## Calculated densities of states near the Fermi level for crystals that contain phosphorus

Below are densities of states near the Fermi level of 13 crystals that contain phosphorus. None of the values is measured. They were computed in the unnamed code with HSE06. All crystal structures come from an earlier relaxation with r2SCAN. Unlike the other columns, the mean atomic mass is taken from the formula.

```
crystal     structure  mean atomic mass (u)  DOS within 0.2 eV of the Fermi level (states/eV per atom)
ZrP          P6_3/mmc                  61.1                                                      0.242
MoP2             C2/m                  52.6                                                      0.144
CdGe2SnP4         I-4                  62.5                                                      0.248
GaIn4Bi2P3       Imm2                 104.0                                                      0.032
AlIn3PN3         P3m1                  55.6                                                      0.072
Ta2P3           P-6m2                  91.0                                                      0.489
Ta2WMoP4         Pmm2                  95.7                                                      0.279
CdCuGe2P4         I-4                  55.6                                                      0.429
WP2              C2/m                  81.9                                                      0.189
Sc2BiP       P6_3/mmc                  82.5                                                      0.336
Nb2P3           P-6m2                  55.7                                                      0.523
Ga2InBi2P        P3m1                 117.2                                                      0.100
GaInSbP          P3m1                  84.3                                                      0.058
```

The density of states near the Fermi level spans from 0.032 states/eV per atom for GaIn4Bi2P3 to 0.523 states/eV per atom for Nb2P3. The mean atomic mass and the density of states near the Fermi level show no clear relation in this table.